**Titanium-doped crystals and their calculated substitution energy and density of states near the Fermi level**

For 10 titanium-doped crystals, the substitution energy and density of states near the Fermi level given below were obtained from PBE calculations performed in the unnamed plane-wave code.

```
crystal   crystal structure                                                               defect  substitution energy (eV)  DOS within 0.4 eV of the Fermi level (states/eV per atom)
NaBi                 P4/mmm                                           Ti-doped, cell of 32 atoms                      0.78                                                       0.40
HfOs2              P6_3/mmc                                           Ti-doped, cell of 36 atoms                      0.54                                                       0.91
Hf5NbCN5               P3m1                                           Ti-doped, cell of 36 atoms                      0.22                                                       0.31
Tl6BiSb5              P-4m2                                           Ti-doped, cell of 24 atoms                      0.11                                                       0.31
Nb5C2N3                  Cm                                           Ti-doped, cell of 30 atoms                      0.00                                                       0.49
Ta3CN2                 Amm2                                           Ti-doped, cell of 36 atoms                     -0.07                                                       0.26
TaMoCN                 P3m1                                           Ti-doped, cell of 32 atoms                     -0.42                                                       0.36
Ta3Ru5B2             P4/mbm                                           Ti-doped, cell of 40 atoms                     -0.89                                                       0.22
W2B                  I4/mcm    Ti-doped, −2% biaxial strain in the (001) plane, cell of 24 atoms                     -1.11                                                       0.51
WGe2                   Immm  Ti-doped, +0.8% biaxial strain in the (100) plane, cell of 27 atoms                     -1.41                                                       0.33
```

The lowest density of states near the Fermi level in the table is that of Ti-doped Ta3Ru5B2 (0.22 states/eV per atom), and the highest density of states near the Fermi level is that of Ti-doped HfOs2 (0.91 states/eV per atom). Sorting the crystals by density of states near the Fermi level does not produce any clear ordering in substitution energy.

All defects are taken as neutral. Their energies are given for atoms exchanged with the pure elements.